On the elastic constant C12 and Young's modulus of crystals of four elements

For 11 crystals of four elements, the elastic constant C12 and Young's modulus were calculated with PBEsol using GPAW, and the results are given in the following table. No calculation was needed for the mean atomic mass, which was derived from the formula of each crystal.

```
crystal	C12 (GPa)	Young's modulus (GPa)	mean atomic mass (u)
Ba2AuPtAs2 (P-6m2)	70.97	84	136.1
Ti2Pt2SiGe (R3m)	128.39	182	97.8
NaLiHgTe2 (P-4m2)	15.73	31	97.1
In3SbAsP (P3m1)	38.45	64	95.4
Mg2ZnCdTe4 (P-4m2)	22.88	38	92.1
ScGeSe2I (I-4m2)	36.85	36	80.5
Y6GaInC2 (Fm-3m)	33.59	160	74.2
LiMg2AlSe4 (I-42m)	33.95	42	49.8
K2Mg2SbP (P4mm)	8.08	45	46.6
LuScAl2O6 (P-3m1)	139.84	252	37.0
Be2GaCuS4 (I-42m)	69.76	123	34.9
```

The highest Young's modulus in the table was that of LuScAl2O6 (252 GPa), and the lowest was that of NaLiHgTe2 (31 GPa). On the whole, where the elastic constant C12 was higher, the Young's modulus was higher too. One exception was In3SbAsP, whose elastic constant C12 of 38.45 GPa was higher than the 33.59 GPa of Y6GaInC2, while its Young's modulus, 64 GPa, was lower than that of Y6GaInC2, 160 GPa. In the comparison of ScGeSe2I with K2Mg2SbP, the tendency did not hold either. ScGeSe2I reached the higher elastic constant C12 of the two (36.85 GPa versus 8.08 GPa), yet its Young's modulus (36 GPa) was lower than that of K2Mg2SbP (45 GPa).